The unnamed code was used with PBE for all entries. The table holds work function, band gap and surface energy. It covers 13 films with (11-20) faces.

| crystal | crystal structure | film | work function (eV) | band gap (eV) | surface energy (J/m²) |
|---|---|---|---|---|---|
| Cu2TeSe(11-20) | P-6m2 | 4.1 Å | 5.0 | 0.00 | 0.13 |
| CrAgTe2(11-20) | R3m | 8.2 Å | 4.8 | 0.00 | 0.33 |
| CoNiAs2(11-20) | P-3m1 | 3.6 Å | 4.8 | 0.00 | 0.53 |
| Si3SnC2(11-20) | P3m1 | 3.5 Å | 4.4 | 0.00 | 0.54 |
| CuBi(11-20) | NiAs type | 11.1 Å | 4.2 | 0.00 | 0.58 |
| InCu2Sb(11-20) | P-6m2 | 10.5 Å | 4.4 | 0.00 | 0.74 |
| CuAu6(11-20) | R-3m | 5.8 Å | 4.9 | 0.00 | 0.94 |
| LaNiSnH2(11-20) | P6_3/mmc | 6.7 Å | 3.7 | 0.00 | 1.12 |
| In2CN(11-20) | R-3m | 5.0 Å | 4.4 | 0.00 | 1.20 |
| CoPtSi4(11-20) | R-3m | 5.9 Å | 4.9 | 0.00 | 1.37 |
| NiPtSi(11-20) | P3m1 | 7.8 Å | 4.9 | 0.00 | 1.67 |
| CuPt(11-20) | R-3m | 8.2 Å | 4.9 | 0.00 | 1.91 |
| NbN(11-20) | NiAs type | 9.0 Å | 3.9 | 0.00 | 2.51 |

Sort the crystals by work function. The surface energy then shows no clear order. Split the table into two groups. The 3 crystals that contain platinum have a mean surface energy of 1.65 J/m². The rest average 0.86 J/m². Among these crystals, NbN(11-20) has the highest surface energy. Cu2TeSe(11-20) has the lowest one.